Calculations with r2SCAN+rVV10, performed in the unnamed plane-wave code, yield the distance to the site's neighbours and change in volume per atom of the 13 point defects in crystals that contain selenium listed below.

```
crystal     crystal structure                      defect  mean distance to neighbours (Å)  change in volume (%)
WTeSe                   P-6m2  Bi-doped, cell of 24 atoms                           3.0271                   6.2
GaTlSeS                 P-6m2                      25% Pb                           2.7549                   5.3
GaCuSe2                 I-42d  Ti-doped, cell of 32 atoms                           2.5299                   2.8
Mo2TeSeS2                P3m1  Sb-doped, cell of 36 atoms                           2.6273                   2.5
Cu2ZnSnSe4              I-42m  Mn-doped, cell of 32 atoms                           2.5091                   1.9
PtSe2               CdI2 type  Re-doped, cell of 27 atoms                           2.5400                   1.5
Sb4Te3Se3                C2/m                    8.33% Cl                           3.1509                   1.2
HfSe2               CdI2 type                      25% In                           2.7424                   0.1
GeSe                     Pnma  Be-doped, cell of 32 atoms                           2.1530                   0.0
Mo4Te4Se3S               P3m1  Sb-doped, cell of 36 atoms                           2.7571                  -0.5
ZrMoSe4                 P-6m2   P-doped, cell of 24 atoms                           2.5310                  -1.6
W3MoTe4Se4                 Pm  Cl-doped, cell of 24 atoms                           2.6490                  -1.8
InSe                      R3m  Zn-doped, cell of 28 atoms                           2.7941                  -3.4
```

The distance to the site's neighbours ranges from 2.1530 Å for Be-doped GeSe to 3.1509 Å for Sb4Te3Se3 with 8.33% Cl. The distance to the site's neighbours gives no reliable indication of the change in volume per atom in this set. The 5 crystals that contain tellurium have a mean distance to the site's neighbours of 2.8423 Å. For the remaining crystals the mean is 2.5693 Å.